Computed volumes per atom of crystals that contain barium

This table gives the volumes per atom of 15 crystals that contain barium. The values are results of calculations with PBEsol in VASP 6.6.1. The mean atomic mass in the table was not computed. It is fixed by the chemical formula.

```
crystal                    mean atomic mass (u)  volume per atom (Å³)
BaTiO3 (Cm)                                  47                 12.85
BaSrI4 (P4/mmm)                             122                 43.94
BaRh2As2 (I4/mmm)                            99                 20.81
BaFeO3 (cubic perovskite)                    48                 12.22
Ba3Sr (Fm-3m)                               125                 57.56
Ba2BiSb2 (Immm)                             145                 35.80
BaAlSi (P-6m2)                               64                 27.04
BaTe (rock salt)                            132                 42.31
BaInGe (P3m1)                               108                 30.71
BaTiO3 (R3m)                                 47                 12.84
BaS (NiAs type)                              85                 32.41
KBaLiZnF6 (F-43m)                            36                 13.00
BaTeH6 (Fm-3m)                               34                 23.16
Ba2V3Tl5O12 (P-42m)                          75                 27.37
BaBe (WC type)                               73                 34.50
```

The volume per atom spans a range from 12.22 Å³ for BaFeO3 to 57.56 Å³ for Ba3Sr. On the whole, the volume per atom is larger where the mean atomic mass is higher. This is a tendency, not a law. Compare BaFeO3 and BaTeH6. The mean atomic mass of BaFeO3 is higher, at 48 u against 34 u. Yet its volume per atom is smaller: 12.22 Å³ against 23.16 Å³. Another exception appears when BaRh2As2 is compared with BaBe. BaRh2As2 has a higher mean atomic mass (99 u against 73 u). Its volume per atom is still smaller (20.81 Å³ against 34.50 Å³). Consider the 4 crystals that contain oxygen. Their mean volume per atom is 16.32 Å³. The remaining crystals average 32.84 Å³.